Computed maximum shift of a host atom and defect formation energy for calcium interstitials

We used VASP 6.6.1 with PBEsol to calculate the maximum shift of a host atom and defect formation energy of 6 calcium interstitials. The table shows the values.

```
crystal    crystal structure                                                                    defect  max. shift of a host atom (Å)  defect formation energy (eV)
Sr3CaHF7                Amm2                                         Ca interstitial, cell of 25 atoms                           0.31                          3.50
CaLiSb                P4/nmm  Ca interstitial, +1% biaxial strain in the (001) plane, cell of 25 atoms                           3.23                          2.63
SrCaSi                  Pnma                                         Ca interstitial, cell of 25 atoms                           0.61                          2.50
Sr4CaCl10               Immm                                         Ca interstitial, cell of 31 atoms                           0.19                          1.99
CaCd3             Cu3Au type                                         Ca interstitial, cell of 33 atoms                           0.81                         −0.49
CaTeO4                I4_1/a                                         Ca interstitial, cell of 25 atoms                           1.37                         −2.68
```

The maximum shift of a host atom ranges from 0.19 Å for the Ca interstitial in Sr4CaCl10 to 3.23 Å for the Ca interstitial in CaLiSb. No clear relation between the maximum shift of a host atom and the defect formation energy is apparent in these data. For the 3 crystals that contain strontium, the mean maximum shift of a host atom is 0.37 Å, against 1.80 Å for the rest. The defects carry no charge. Their energies refer to atoms exchanged with the pure elements.